**Calculated band gaps of crystals of space group P-43m**

We calculate the band gaps of 14 crystals of space group P-43m. We use PBE and run the calculations in Elk. The table below shows the results. All structures are first relaxed with PBEsol. Only then do we compute the values. The column of mean atomic mass needs no calculation. The formula determines it.

```
crystal     band gap (eV)  mean atomic mass (u)
ScAl3N4               3.3                  22.7
GaAl3N4               3.4                  25.8
Na3LuCdSe4            1.0                  74.7
Ge4SnPb3              0.0                 128.9
AlGa3P4               1.6                  45.0
Al4AsP3               1.3                  34.5
Cd4TeS3               0.7                  84.2
In3BP4                0.5                  59.9
Tl4SnS4               1.1                 118.3
AlB3N4                3.6                  14.4
InB3N4                3.4                  25.4
Sn5C3                 0.0                  78.7
Ta3SiGe4              0.0                 107.7
Ge7C                  0.0                  65.1
```

The mean atomic mass and the band gap tend to move in opposite directions. A higher mean atomic mass usually goes with a smaller band gap. An exception is Tl4SnS4 against Ge7C: Tl4SnS4 has the higher mean atomic mass of the two (118.3 u against 65.1 u), yet its band gap of 1.1 eV is larger than that of Ge7C (0.0 eV). The mean band gap is 3.4 eV for the 4 crystals that contain nitrogen and 0.6 eV for all others.

With PBE, band gaps usually come out smaller than measured values.